The values of defect formation energy, outward shift of the neighbours and maximum atomic spin moment shown here for 20 point defects in crystals that contain sodium were obtained from calculations with PBEsol, run in the unnamed code.

```
crystal      crystal structure                                                                                     defect  defect formation energy (eV)  mean outward shift of neighbours (Å)  max. spin moment of an atom (μB)
Na3VO4                   I-42m  V-on-Na antisite (site 1 of 2), +2.4% biaxial strain in the (001) plane, cell of 32 atoms                          2.45                                −0.352                               1.6
NaHO                    P2_1/m                                                               Na vacancy, cell of 23 atoms                          3.89                                −0.148                               0.1
ThNa2F6                  P-62m                                                               Na vacancy, cell of 26 atoms                          6.48                                −0.049                               0.1
NaMgBO3                   C2/c                                                                B vacancy, cell of 35 atoms                         10.24                                −0.030                               0.8
Na6BrCl5                  C2/m                                                 Cl vacancy (site 1 of 3), cell of 35 atoms                          4.46                                 0.006                               0.0
NaMgF3                    Pnma                                                  F vacancy (4-fold site), cell of 39 atoms                          6.66                                 0.018                               0.0
NaFe4Sb12                 Im-3                                                               Fe vacancy, cell of 33 atoms                          1.20                                 0.025                               0.7
NaV3O8                  P2_1/m                                                  O vacancy (site 1 of 8), cell of 47 atoms                          3.87                                 0.029                               0.3
Na2IrO3                   C2/m                                                 Na vacancy (site 3 of 3), cell of 35 atoms                          1.88                                 0.046                               0.5
NaTiWO4                      –                                                        Na vacancy, sheet, cell of 27 atoms                          0.07                                 0.073                               0.3
Na3LiAl4O8                  C2                                                 Na vacancy (site 2 of 2), cell of 31 atoms                          4.24                                 0.079                               0.1
Na2H6SeSO10                 P1                                                 Na vacancy (site 1 of 2), cell of 39 atoms                          5.79                                 0.096                               0.1
NaLaZr2O6                 Imm2                                                        Na-on-La antisite, cell of 40 atoms                          8.09                                 0.124                               0.2
Na4CuPdF8                  P-1                                                  F vacancy (site 3 of 4), cell of 27 atoms                          3.63                                 0.132                               0.7
NaScNCl                    R3m                                                                N vacancy, cell of 51 atoms                          4.22                                 0.132                               0.1
Na2SO4                    Fddd                                                               Na vacancy, cell of 41 atoms                          4.62                                 0.178                               0.1
Na3Ag2Cl5                 Immm                                                               Ag vacancy, cell of 29 atoms                          0.47                                 0.184                               0.1
Na7Al3O8                   P-1                                                 Na vacancy (site 4 of 7), cell of 35 atoms                          3.64                                 0.200                               0.2
Na4SnO4                    P-1                                                               Sn vacancy, cell of 35 atoms                         10.61                                 0.237                               0.9
Na2NiO2                   Immm                                                        Na-on-Ni antisite, cell of 35 atoms                          0.36                                 0.274                               0.2
```

The maximum atomic spin moment and the defect formation energy vary largely independently of one another across the table. Of all the entries, the Sn vacancy in Na4SnO4 reaches the highest defect formation energy and the Na vacancy in NaTiWO4 the lowest, with 10.61 eV and 0.07 eV respectively.

The defect energies are given for neutral defects, with atoms exchanged with the pure elements.